### Crystals of space group I4/mmm that contain ruthenium: Grüneisen parameter, lattice parameter a, bulk modulus and heat capacity at 300 K

Below are the calculated Grüneisen parameter, lattice parameter a, bulk modulus and heat capacity at 300 K of 10 crystals of space group I4/mmm that contain ruthenium. All values were obtained with PET-OMAD-S in UPET 0.3.1.

| crystal | Grüneisen parameter at 300 K | a (Å) | bulk modulus (GPa) | isobaric heat capacity at 300 K (J/(K·mol of atoms)) |
|---|---|---|---|---|
| Al3Ru2 | 1.7 | 3.071 | 178.7 | 22.1 |
| Al2Ru | 1.7 | 3.117 | 166.6 | 22.0 |
| YRu2P2 | 1.9 | 4.005 | 165.7 | 22.5 |
| LaRu2P2 | 1.7 | 4.013 | 109.6 | 22.8 |
| LuRu2Si2 | 1.6 | 4.103 | 159.0 | 22.3 |
| BaRu2As2 | 1.2 | 4.155 | 77.1 | 23.7 |
| CaRu2As2 | 1.8 | 4.169 | 103.3 | 23.7 |
| LaRu2As2 | 2.7 | 4.176 | 117.5 | 24.5 |
| YRu2Ge2 | 1.6 | 4.202 | 135.8 | 23.6 |
| CaRu2Ge2 | 1.6 | 4.223 | 108.8 | 23.6 |

The largest lattice parameter a in the table belongs to CaRu2Ge2, at 4.223 Å. The smallest lattice parameter a belongs to Al3Ru2, at 3.071 Å. As a rule, though with exceptions, the crystals with a higher heat capacity at 300 K also have a larger lattice parameter a. BaRu2As2 and YRu2Ge2 run against this tendency: BaRu2As2 has the higher heat capacity at 300 K (23.7 J/(K·mol of atoms) against 23.6 J/(K·mol of atoms)), yet its lattice parameter a is smaller (4.155 Å against 4.202 Å).